Lattice parameter a and density of crystals of the Cu3Au type

The lattice parameter a and density shown below were not measured but calculated, with WC in SIESTA 5.4.2, for 11 crystals of the Cu3Au type.

| crystal | a (Å) | density (g/cm³) |
|---|---|---|
| Li3Ti | 4.1243 | 1.6 |
| Ta3Ag | 4.1182 | 15.5 |
| Nb3Ag | 4.1179 | 9.2 |
| MgAg3 | 4.1019 | 8.4 |
| Al3Ag | 4.0498 | 4.7 |
| InPt3 | 4.0090 | 18.0 |
| Al3Cu | 3.9006 | 4.0 |
| TiPd3 | 3.8707 | 10.5 |
| GaFe3 | 3.6175 | 8.3 |
| NbCo3 | 3.5897 | 9.7 |
| FeNi3 | 3.4906 | 9.1 |

The lattice parameter a and the density do not seem to follow each other in any clear way for the crystals listed.